# Selenium-doped crystals: distance to the site's neighbours and change in volume per atom

The distance to the site's neighbours and change in volume per atom shown here were obtained from MACE-MPA-0 calculations in MACE for 10 selenium-doped crystals.

```
crystal      crystal structure                      defect  mean distance to neighbours (Å)  change in volume (%)
CaGe2O5                   Pbam  Se-doped, cell of 32 atoms                             2.34                 6.429
Sn3N4                   P6_3/m  Se-doped, cell of 28 atoms                             2.59                 4.686
CN                        Pnnm  Se-doped, cell of 64 atoms                             1.82                 2.833
Si                        Cmcm  Se-doped, cell of 36 atoms                             2.51                 0.475
Al2InAsP2                 P3m1  Se-doped, cell of 54 atoms                             2.63                 0.059
Al8Sb3As2P3               P3m1  Se-doped, cell of 48 atoms                             2.58                 0.012
AlGaInAs3                 P3m1  Se-doped, cell of 24 atoms                             2.68                −0.329
Ga3InSb4                   R3m  Se-doped, cell of 32 atoms                             2.67                −0.380
BaI2                     P-62m  Se-doped, cell of 27 atoms                             3.19                −0.549
YNiBi             half-Heusler  Se-doped, cell of 24 atoms                             2.86                −1.084
```

Se-doped BaI2 had the largest distance to the site's neighbours of all the crystals, 3.19 Å, whereas the distance to the site's neighbours of Se-doped CN was the smallest, 1.82 Å. Crystals with a larger change in volume per atom tended to have a smaller distance to the site's neighbours. Se-doped Sn3N4 and Se-doped Si went against this. With 4.686 %, Se-doped Sn3N4 had a larger change in volume per atom than Se-doped Si, which had 0.475 %. Even so, the distance to the site's neighbours of Se-doped Sn3N4, 2.59 Å, was larger than that of Se-doped Si, 2.51 Å.